**The minimum direct gaps of crystals of space group P3m1 that contain nitrogen**

In this section we turn to 6 crystals of space group P3m1 that contain nitrogen, whose minimum direct gaps were calculated with PBE using GPAW 26.7.0 and are set out in the table below. The crystal structures used here had been relaxed beforehand with r2SCAN. Unlike the other columns, the mean atomic mass requires no calculation of this kind, since it is fixed by the formula alone.

| crystal | minimum direct gap (eV) | mean atomic mass (u) |
|---|---|---|
| B2PN | 1.093 | 16.65 |
| Al5BN6 | 4.224 | 19.15 |
| GaB2PN2 | 1.292 | 25.06 |
| InB2PN2 | 0.384 | 32.57 |
| YScAlN3 | 1.515 | 33.81 |
| ScAlInN3 | 2.212 | 38.13 |

The largest minimum direct gap in the table belongs to Al5BN6 and the smallest to InB2PN2, the two values being 4.224 eV and 0.384 eV. No clear connection between the mean atomic mass and the minimum direct gap can be made out in this table. Among the 3 crystals that contain phosphorus, the minimum direct gap is 0.923 eV on average, while the remaining crystals give a mean of 2.650 eV.